The table lists the longitudinal speed of sound, entropy at 298 K and Debye temperature of 12 crystals of space group P4/mmm that contain iridium, as calculated with PET-OMAD-S in UPET 0.3.1.

| crystal | longitudinal speed of sound (km/s) | entropy at 298 K (J/(K·mol of atoms)) | elastic Debye temperature (K) |
|---|---|---|---|
| Hg2Ir | 3.5 | 46.00 | 216.68 |
| NbIr | 5.0 | 36.97 | 330.34 |
| PtIr | 4.7 | 36.83 | 346.61 |
| PdIr | 5.1 | 34.85 | 370.12 |
| TiZnIr2 | 4.7 | 33.10 | 305.21 |
| TaRh2Ir | 5.5 | 32.80 | 434.99 |
| RhIr | 5.9 | 32.13 | 480.29 |
| IrRu | 6.2 | 31.67 | 520.48 |
| AlCuIr2 | 4.9 | 31.52 | 363.64 |
| TaCo2Ir | 5.5 | 30.34 | 446.98 |
| Al2CuIr | 5.2 | 29.17 | 382.86 |
| NiIrSi4 | 5.8 | 23.02 | 376.14 |

Where the longitudinal speed of sound is higher, the Debye temperature is usually higher too. Not all crystals follow this pattern. For NiIrSi4, the longitudinal speed of sound is 5.8 km/s and thus higher than the 5.5 km/s of TaRh2Ir, while the Debye temperature of NiIrSi4 (376.14 K) is lower than that of TaRh2Ir (434.99 K). The longitudinal speed of sound ranges from 3.5 km/s for Hg2Ir to 6.2 km/s for IrRu.